# Table of maximum zone-centre phonon frequency without LO shift, minimum optical phonon frequency and net spin moment per atom for crystals of space group P4/mmm

For 8 crystals of space group P4/mmm, the maximum zone-centre phonon frequency without LO shift, minimum optical phonon frequency and net spin moment per atom given here come from PBE calculations run in Quantum ESPRESSO.

| crystal | max. phonon at Γ, no LO shift (cm⁻¹) | min. optical phonon at Γ (cm⁻¹) | net moment per atom (μB) |
|---|---|---|---|
| MnNi | 246.3 | 239.5 | 2.2 |
| Fe2CoPd | 255.5 | 114.4 | 1.9 |
| AlFe2Co3 | 349.2 | 146.4 | 1.6 |
| Mn3Zn2Al | 306.2 | 110.1 | 1.4 |
| TiFe2Mo | 284.6 | 148.2 | 0.5 |
| SrFeCO2 | 498.8 | -313.2 | 0.3 |
| Ti2MnFe | 340.5 | 160.5 | 0.1 |
| Al2CoRh | 365.1 | 162.3 | 0.1 |

The net spin moment per atom tends to run against the maximum zone-centre phonon frequency without LO shift: a higher maximum zone-centre phonon frequency without LO shift usually comes with a smaller net spin moment per atom. The tendency does not hold for AlFe2Co3 and TiFe2Mo. With a higher maximum zone-centre phonon frequency without LO shift (349.2 cm⁻¹ against 284.6 cm⁻¹), AlFe2Co3 still has a larger net spin moment per atom (1.6 μB against 0.5 μB).

Phonon frequencies below zero in this table are imaginary frequencies. Their presence means the structure is not stable in this form.